**Table of bulk modulus, transverse speed of sound and longitudinal speed of sound for crystals of three elements**

This table holds calculated bulk modulus, transverse speed of sound and longitudinal speed of sound for 14 crystals of three elements, obtained with PBEsol in VASP.

| crystal | bulk modulus (GPa) | transverse speed of sound (km/s) | longitudinal speed of sound (km/s) |
|---|---|---|---|
| LiMg2Ag3 (P-3m1) | 64.97 | 2.01 | 3.986 |
| Sr2PdSe3 (Immm) | 50.03 | 2.04 | 3.834 |
| HfMoSi (P3m1) | 157.27 | 2.16 | 4.740 |
| Y3Cu2Au (P-3m1) | 83.82 | 2.17 | 4.125 |
| AlCu2Ag (P-3m1) | 129.80 | 2.37 | 4.886 |
| Y4InCu3 (Im-3m) | 72.52 | 2.46 | 4.424 |
| TaNbSb2 (Imm2) | 142.65 | 2.47 | 4.684 |
| HfSnS4 (Pc) | 87.43 | 2.61 | 4.883 |
| Ga4SbAs3 (I-42m) | 64.20 | 2.70 | 4.652 |
| TaCo2Ag (P4/mmm) | 231.70 | 2.89 | 5.398 |
| LiCo2Sn (Heusler) | 142.67 | 3.00 | 5.451 |
| Mg3AsP (P-3m1) | 60.46 | 3.06 | 5.739 |
| Mg6SiGe2 (Immm) | 54.54 | 4.06 | 6.460 |
| Al2Si2O7 (Fd-3m) | 267.99 | 4.94 | 9.956 |

The lowest longitudinal speed of sound in the table belonged to Sr2PdSe3 (3.834 km/s), the highest to Al2Si2O7 (9.956 km/s). A higher transverse speed of sound tended to go with a higher longitudinal speed of sound. One exception was Ga4SbAs3: its transverse speed of sound was higher than that of AlCu2Ag (2.70 km/s against 2.37 km/s), yet its longitudinal speed of sound was lower (4.652 km/s against 4.886 km/s). The mean longitudinal speed of sound was 7.052 km/s for the 3 crystals that contain silicon, against 4.733 km/s for the rest.